**The volume per atom, net spin moment per atom and formation energy of crystals that contain chromium**

Here the calculated volume per atom, net spin moment per atom and formation energy are shown for 9 crystals that contain chromium. The values come from PBE+U calculations carried out in VASP. The mean atomic mass in the table is not a result of the calculations. It follows directly from the chemical formula.

```
crystal     structure  volume per atom (Å³)  mean atomic mass (u)  net moment per atom (μB)  formation energy (eV/atom)
Cr5Ag7O12          C2                 12.03                  50.3                      0.62                       -1.23
CrTlMo2O8       P-3m1                 18.11                  48.0                      0.25                       -2.04
RbCrSn3O8          Cm                 13.86                  47.8                      0.23                       -2.16
LiCrPd2O4        Pmmn                 12.76                  42.0                      0.38                       -1.40
CaCr2CdO6      Pmc2_1                 10.93                  35.2                      0.40                       -2.17
Mn2CrAsO7          Cm                 12.68                  31.7                      1.00                       -1.94
CrCuSiO4         Pnma                 10.80                  29.7                      0.43                       -2.20
VCrO2F4          P3_1                 12.58                  26.4                      0.38                       -2.62
Li2Mn2CrO7        P-1                 10.41                  24.0                      0.67                       -2.08
```

Across most of the table, the crystals with a larger net spin moment per atom are the ones with a smaller volume per atom. CaCr2CdO6 and Mn2CrAsO7 are one counterexample. The net spin moment per atom of Mn2CrAsO7 (1.00 μB) is larger than that of CaCr2CdO6 (0.40 μB), but the volume per atom of Mn2CrAsO7 (12.68 Å³) is larger than that of CaCr2CdO6 (10.93 Å³). Looking at the volume per atom column, CrTlMo2O8 comes out on top with 18.11 Å³ and Li2Mn2CrO7 at the bottom with 10.41 Å³.